### Calculated distance to the site's neighbours, maximum gap near the Fermi level and change in volume per atom of indium-doped crystals

Calculations with PBE in VASP 6.6.1 give the distance to the site's neighbours, maximum gap near the Fermi level and change in volume per atom of the 13 indium-doped crystals collected in the table.

```
crystal     crystal structure                                                                defect  mean distance to neighbours (Å)  max. gap near the Fermi level (eV)  change in volume (%)
Li4ZnH3N3                Imm2                                            In-doped, cell of 44 atoms                             2.24                                1.54                   5.8
ZnTe                 wurtzite  In-doped, +0.8% biaxial strain in the (0001) plane, cell of 36 atoms                             2.91                                0.84                   1.0
Mg3Te2Se               P6_3mc                                            In-doped, cell of 36 atoms                             2.93                                1.55                   1.4
Mg2TiGeO6                  R3                                            In-doped, cell of 40 atoms                             2.17                                3.03                   2.7
MgZnAl4O8                  Cm                                            In-doped, cell of 28 atoms                             2.20                                2.92                   3.5
Ge2SnTeSe2               P3m1                                            In-doped, cell of 24 atoms                             2.94                                0.20                  -0.9
Cd2HgS3                  P3m1                                            In-doped, cell of 24 atoms                             2.54                                0.42                   1.2
ZrO2                 P4_2/nmc                                            In-doped, cell of 24 atoms                             2.14                                3.97                   1.5
HfO2                 P4_2/nmc                                            In-doped, cell of 24 atoms                             2.14                                3.91                   1.9
CaSnF6                    R-3                                            In-doped, cell of 32 atoms                             2.09                                5.29                   3.2
SiC                    P6_3mc                                            In-doped, cell of 32 atoms                             2.13                                1.68                   3.2
BaZrO3       cubic perovskite                                            In-doped, cell of 40 atoms                             2.18                                3.33                   0.6
Zn2SeS                  P-4m2                                            In-doped, cell of 32 atoms                             2.62                                1.14                   2.9
```

No crystal in the table exceeds In-doped CaSnF6 in maximum gap near the Fermi level, which reaches 5.29 eV there, and none falls below In-doped Ge2SnTeSe2, at 0.20 eV. As a rule, though not always, the crystals whose distance to the site's neighbours is larger are those whose maximum gap near the Fermi level is smaller. An exception is In-doped Mg3Te2Se: its distance to the site's neighbours is larger than that of In-doped Cd2HgS3 (2.93 Å against 2.54 Å), yet its maximum gap near the Fermi level is larger (1.55 eV against 0.42 eV). The comparison of In-doped BaZrO3 with In-doped SiC provides a further case. For In-doped BaZrO3 the distance to the site's neighbours is 2.18 Å, which is larger than the 2.13 Å found for In-doped SiC, and yet the maximum gap near the Fermi level of In-doped BaZrO3, at 3.33 eV, is larger than that of In-doped SiC, at 1.68 eV. Averaged over the 3 crystals that contain tellurium, the maximum gap near the Fermi level is 0.86 eV. Over the remaining crystals it is 2.72 eV.